# Electron affinity, band gap and ionisation energy for a set of films with (110) faces

Below are 7 films with (110) faces with their electron affinity, band gap and ionisation energy. I computed every value in SIESTA at the RPBE level.

| crystal | crystal structure | film | electron affinity (eV) | band gap (eV) | ionisation energy (eV) |
|---|---|---|---|---|---|
| SiGeO4(110) | I4_1md | 4.3 Å | 5.7 | 2.76 | 8.44 |
| ZrSiO4(110) | I4_1/amd | 9.4 Å | 3.5 | 4.03 | 7.52 |
| TiO2(110) | rutile | 9.9 Å | 5.7 | 1.30 | 7.03 |
| AlN(110) | zinc blende | 9.3 Å | 2.9 | 2.68 | 5.61 |
| BSb(110) | zinc blende | 9.2 Å | 4.3 | 0.35 | 4.60 |
| Sn4PbTe5(110) | I4/mmm | 6.4 Å | 3.3 | 0.83 | 4.13 |
| LuN(110) | rock salt | 10.1 Å | 2.0 | 0.49 | 2.51 |

Crystals with a larger electron affinity mostly have a higher ionisation energy as well. Compare TiO2(110) with ZrSiO4(110). With 5.7 eV against 3.5 eV, TiO2(110) has a larger electron affinity, yet its ionisation energy of 7.03 eV is lower than the 7.52 eV of ZrSiO4(110). For the 3 crystals that contain oxygen, the electron affinity averages 5.0 eV, against 3.1 eV for the remaining ones.